For 9 films with (100) faces that contain sulfur, the minimum direct gap and electron affinity were calculated in GPAW at the HSE06@PBE level and are listed in the table. Structures come from an earlier relaxation with r2SCAN.

| crystal | crystal structure | film | minimum direct gap (eV) | electron affinity (eV) |
|---|---|---|---|---|
| ZrHfS4(100) | I-4m2 | 5.1 Å | 2.682 | 4.48 |
| Li2GePbS4(100) | I-42m | 9.7 Å | 2.870 | 4.04 |
| Pb4TeSeS2(100) | C2/m | 14.0 Å | 1.800 | 3.99 |
| CdBiS2Br(100) | C2/m | 13.3 Å | 1.784 | 3.99 |
| Cd3Se2S(100) | Imm2 | 6.5 Å | 2.374 | 3.92 |
| ZnCd2Se2S(100) | I-4m2 | 4.2 Å | 2.864 | 3.46 |
| MgCd2S3(100) | Pmn2_1 | 4.1 Å | 3.500 | 3.42 |
| LaHS(100) | P4/nmm | 4.1 Å | 3.744 | 2.20 |
| CsCSN(100) | Pnma | 12.3 Å | 5.179 | 1.13 |

Across the table the electron affinity ranges from 1.13 eV for CsCSN(100) to 4.48 eV for ZrHfS4(100). The minimum direct gap and the electron affinity tend to move in opposite directions: where the minimum direct gap is larger, the electron affinity is usually smaller. The tendency does not hold for Li2GePbS4(100) and Cd3Se2S(100). With a minimum direct gap of 2.870 eV against 2.374 eV, Li2GePbS4(100) still has an electron affinity of 4.04 eV, which is larger than the 3.92 eV of Cd3Se2S(100).